We calculate the formation energy and mean nearest-neighbour distance of 9 crystals that contain cobalt with PET-OMat-S in UPET 0.3.1 and collect the values in the table below.

```
crystal	formation energy (eV/atom)	mean nearest-neighbour distance (Å)
InCoAu2Sn (P3m1)	0.11	2.753
Co2Ir (Immm)	0.04	2.544
Fe2CoPt (P-6m2)	0.00	2.527
Co3Ir (Pmm2)	0.01	2.518
Al6Co3AgRu2 (P-3m1)	-0.49	2.508
Co3Ir (P-6m2)	0.04	2.496
MnFeCoNi (Pmmm)	0.03	2.476
Co2RuSi3 (P4/mmm)	-0.46	2.444
CoPd3Pt4Si8 (Pm)	-0.59	2.398
```

- In most pairs of crystals, the one with the higher formation energy also has the larger mean nearest-neighbour distance.
- Co3Ir (P-6m2) and Fe2CoPt go against this tendency: Co3Ir (P-6m2) has the higher formation energy (0.04 eV/atom against 0.00 eV/atom), yet its mean nearest-neighbour distance is smaller (2.496 Å against 2.527 Å).
- The formation energy peaks at 0.11 eV/atom for InCoAu2Sn and bottoms out at -0.59 eV/atom for CoPd3Pt4Si8.
- Averaged over the 3 crystals that contain iridium, the formation energy is 0.03 eV/atom. The remaining crystals average -0.23 eV/atom.